### The maximum gap near the Fermi level and defect formation energy of point defects in crystals that contain aluminium as calculated

Below are 12 point defects in crystals that contain aluminium with their maximum gap near the Fermi level and defect formation energy. All values are calculated, with PBE in VASP 6.6.1.

| crystal | crystal structure | defect | max. gap near the Fermi level (eV) | defect formation energy (eV) |
|---|---|---|---|---|
| GaAlP2 | P-4m2 | Ga-on-P antisite, cell of 32 atoms | 0.5 | 3.203 |
| GaAlAs2 | P-4m2 | As interstitial, cell of 33 atoms | 0.6 | 3.450 |
| AlGaIn2S6 | R3 | Ga-on-In antisite (site 1 of 2), cell of 30 atoms | 0.6 | 0.135 |
| Al3InSb2P2 | Cm | In-on-Al antisite (site 1 of 3), cell of 32 atoms | 0.8 | 0.531 |
| Al5CuS8 | F-43m | S vacancy (next to 3 Al and 1 Cu), cell of 27 atoms | 0.8 | 3.726 |
| ScAl3N4 | Pmm2 | N vacancy (next to 2 Al and 2 Sc), cell of 31 atoms | 0.9 | 4.289 |
| Sc3AlInN5 | R3m | Al-on-Sc antisite (site 3 of 3), cell of 30 atoms | 1.2 | 2.065 |
| Zn2Al3InO8 | Cm | Zn interstitial, cell of 29 atoms | 1.2 | 4.594 |
| AlGaIn2N4 | I-42m | N vacancy, cell of 31 atoms | 1.3 | 2.304 |
| GaAlN2 | P3m1 | Al-on-Ga antisite (site 2 of 3), cell of 48 atoms | 2.5 | -1.884 |
| AlGaO3 | Cm | Al-on-Ga antisite (4-fold site), cell of 30 atoms | 3.1 | -2.930 |
| AlN | P6_3/mmc | Al vacancy, cell of 47 atoms | 3.4 | 7.888 |

There is no clear tendency linking the maximum gap near the Fermi level with the defect formation energy among these crystals. A mean defect formation energy of 0.713 eV is found for the 6 crystals that contain gallium, against 3.849 eV for the remaining ones. In this table the highest defect formation energy belongs to the Al vacancy in AlN, with 7.888 eV, and the lowest defect formation energy to the Al-on-Ga antisite in AlGaO3, with -2.930 eV. The defects are neutral, and their energies are for atoms exchanged with the pure elements.